## Crystals of space group R3m, computed elastic constant C12, Poisson's ratio, maximum zone-centre phonon frequency without LO shift and transverse speed of sound

The table lists elastic constant C12, Poisson's ratio, maximum zone-centre phonon frequency without LO shift and transverse speed of sound for 10 crystals of space group R3m, calculated with MACE-MPA-0 in MACE.

```
crystal      C12 (GPa)  Poisson's ratio  max. phonon at Γ, no LO shift (cm⁻¹)  transverse speed of sound (km/s)
SrLi3AuSb2        24.8             0.31                                   368                               1.8
LuTlSeS           19.9             0.23                                   220                               1.9
Li4ZnAg2Sn        26.4             0.29                                   342                               2.0
LuYBiP            32.6             0.29                                   254                               2.0
Li4ZnGaAg2        27.9             0.29                                   362                               2.0
Mg3Cd4O7          61.9             0.38                                   568                               2.2
GdYO2             77.3             0.34                                   336                               2.2
Al2In5As5P2       43.7             0.32                                   334                               2.3
Zn3CdO4           83.5             0.37                                   549                               2.4
In5AsP4           47.7             0.32                                   323                               2.4
```

As a rule, the Poisson's ratio is higher in crystals whose elastic constant C12 is higher. LuYBiP and SrLi3AuSb2 go against this tendency. LuYBiP has the higher elastic constant C12 (32.6 GPa against 24.8 GPa), yet its Poisson's ratio is lower: 0.29 against 0.31. Zn3CdO4 has the highest elastic constant C12, 83.5 GPa. LuTlSeS has the lowest, 19.9 GPa. Averaged over the 3 crystals that contain oxygen, elastic constant C12 is 74.2 GPa. Over the remaining crystals it is 31.9 GPa.